Distance to the site's neighbours and change in volume per atom of point defects in crystals that contain arsenic: calculated values

Listed below are 15 point defects in crystals that contain arsenic with their distance to the site's neighbours and change in volume per atom, calculated in the unnamed code at the PBEsol level.

| crystal | crystal structure | defect | mean distance to neighbours (Å) | change in volume (%) |
|---|---|---|---|---|
| Ga2AsN | R3m | Si-doped, cell of 28 atoms | 2.3231 | −0.960 |
| RbCd4As3 | R-3m | Si-doped, cell of 32 atoms | 2.7883 | −0.901 |
| Ti4As3 | I-43d | V-doped, cell of 28 atoms | 2.6717 | −0.607 |
| Ga3InAs4 | P-43m | Mg-doped, cell of 32 atoms | 2.5412 | −0.543 |
| Ga2AsP | P-4m2 | Si-doped, cell of 32 atoms | 2.3676 | −0.262 |
| In3AsP2 | Imm2 | 20% Si | 2.5553 | −0.248 |
| GaIn7Sb7As | Cm | Se-doped, cell of 32 atoms | 2.7884 | −0.228 |
| Al2Ga2InAs5 | R3m | S-doped, cell of 40 atoms | 2.4751 | −0.163 |
| InAs | I-4m2 | 6.25% Cd, −3% biaxial strain in the (001) plane | 2.5897 | −0.146 |
| Cd2Si2As3P | C2 | Hg-doped, cell of 32 atoms | 2.6082 | 0.052 |
| GaIn3As4 | R3m | Sb-doped, cell of 32 atoms | 2.6985 | 1.461 |
| In4SbAs2P | P3m1 | Se-doped, cell of 32 atoms | 2.7807 | 1.715 |
| FeAs2 | Pnnm | Ir-doped, cell of 24 atoms | 2.4481 | 2.241 |
| AlGaIn2As2P2 | Fmm2 | Sn-doped, cell of 32 atoms | 2.6199 | 2.286 |
| GaAlAs2 | R3m | Sn-doped, cell of 28 atoms | 2.6324 | 2.464 |

Ordering the crystals by distance to the site's neighbours gives no recognisable order in the change in volume per atom. Splitting the table gives 3 crystals that contain aluminium, with a mean change in volume per atom of 1.529 %. The other crystals average 0.131 %.